The following data cover 9 crystals of space group R-3m. For each, the table gives the elastic constant C44 and maximum zone-centre phonon frequency without LO shift, calculated with PET-OMat-S+D3(BJ) in UPET 0.3.1.

```
crystal  C44 (GPa)  max. phonon at Γ, no LO shift (cm⁻¹)
LiInCl4       21.6                                   345
P2Se3         14.9                                   355
As2Te2S       13.8                                   249
MgSnN2       101.7                                   595
MgGeN2       128.3                                   692
YInN2         91.6                                   572
Sb2S3         20.9                                   284
HfGe5N8      134.8                                   829
MgPbN2        80.5                                   489
```

Broadly, the elastic constant C44 follows the maximum zone-centre phonon frequency without LO shift: a higher maximum zone-centre phonon frequency without LO shift mostly goes with a higher elastic constant C44. P2Se3 and LiInCl4 show an exception. The maximum zone-centre phonon frequency without LO shift is higher for P2Se3 (355 cm⁻¹, against 345 cm⁻¹ for LiInCl4), yet the elastic constant C44 of P2Se3 is lower: 14.9 GPa against 21.6 GPa.